**Calculated surface energy, work function, net spin moment per atom and density of states near the Fermi level: films that contain iridium**

Each row is one of 8 films that contain iridium, with its surface energy, work function, net spin moment per atom and density of states near the Fermi level as calculated with PBE in VASP.

| crystal | crystal structure | film | surface energy (J/m²) | work function (eV) | net moment per atom (μB) | DOS within 0.2 eV of the Fermi level (states/eV per atom) |
|---|---|---|---|---|---|---|
| NiIr2(0001) | CdI2 type | 12.8 Å | 1.99 | 5.54 | 0.25 | 1.46 |
| Co2Ir(001) | C2/c | 8.3 Å | 2.19 | 5.15 | 1.27 | 1.51 |
| CoIr(11-20) | R-3m | 6.7 Å | 2.54 | 4.63 | 1.01 | 1.48 |
| MnIrSi(010) | Pnma | 3.9 Å | 2.08 | 4.64 | 1.39 | 0.84 |
| Co2NiIr(110) | Pmmm | 8.4 Å | 2.01 | 5.16 | 1.16 | 1.58 |
| Co4Ir(100) | C2/m | 10.9 Å | 2.23 | 4.58 | 1.43 | 1.38 |
| IrSnO4(100) | Cmmm | 6.6 Å | 1.20 | 6.15 | 0.09 | 0.47 |
| Co3Ir(110) | Cmc2_1 | 4.4 Å | 2.64 | 4.83 | 1.70 | 1.29 |

As a rough rule in this table, a larger net spin moment per atom goes along with a higher surface energy, with some exceptions. One exception is MnIrSi(010) against CoIr(11-20): MnIrSi(010) has the larger net spin moment per atom (1.39 μB against 1.01 μB), yet its surface energy is lower, 2.08 J/m² against 2.54 J/m². Nothing in the table has a net spin moment per atom above that of Co3Ir(110), 1.70 μB, or below that of IrSnO4(100), 0.09 μB. Here's one grouping: 5 crystals that contain cobalt, with a mean net spin moment per atom of 1.31 μB, and the others, with a mean of 0.58 μB.